# Calculated transverse speed of sound, volume per atom and formation energy for crystals of space group Fm-3m

Here I have collected transverse speed of sound, volume per atom and formation energy for 15 crystals of space group Fm-3m. All values were calculated with PET-OMAD-S, using UPET.

| crystal | transverse speed of sound (km/s) | volume per atom (Å³) | formation energy (eV/atom) |
|---|---|---|---|
| SrLi3 | 0.9 | 29.1 | 0.0681 |
| TaV3 | 1.0 | 14.1 | 0.0401 |
| Ba3Sr | 1.2 | 56.2 | 0.0023 |
| BaSrPb6 | 1.2 | 31.1 | -0.3808 |
| Ta3V | 1.2 | 16.6 | 0.0441 |
| SrYPb6 | 1.3 | 28.9 | -0.3712 |
| TaNb3 | 1.4 | 17.6 | 0.0042 |
| V3Mo | 1.8 | 13.5 | -0.0794 |
| LiAg7 | 1.9 | 16.3 | -0.0650 |
| Cu6AuPt | 2.1 | 12.5 | -0.0993 |
| La6AlInN2 | 2.2 | 26.2 | -0.8072 |
| LaMg3 | 2.3 | 26.0 | -0.0760 |
| Li6MgCl8 | 2.9 | 17.6 | -1.8852 |
| Sr6BiPN2 | 2.9 | 26.3 | -0.9025 |
| ZrHf6InN8 | 3.4 | 11.6 | -1.6045 |

Crystals with a higher formation energy tend to have a lower transverse speed of sound, though not in every case. Compare LiAg7 and BaSrPb6: formation energy -0.0650 eV/atom and -0.3808 eV/atom, transverse speed of sound 1.9 km/s and 1.2 km/s. Here the crystal with the higher formation energy has the higher transverse speed of sound, against the trend.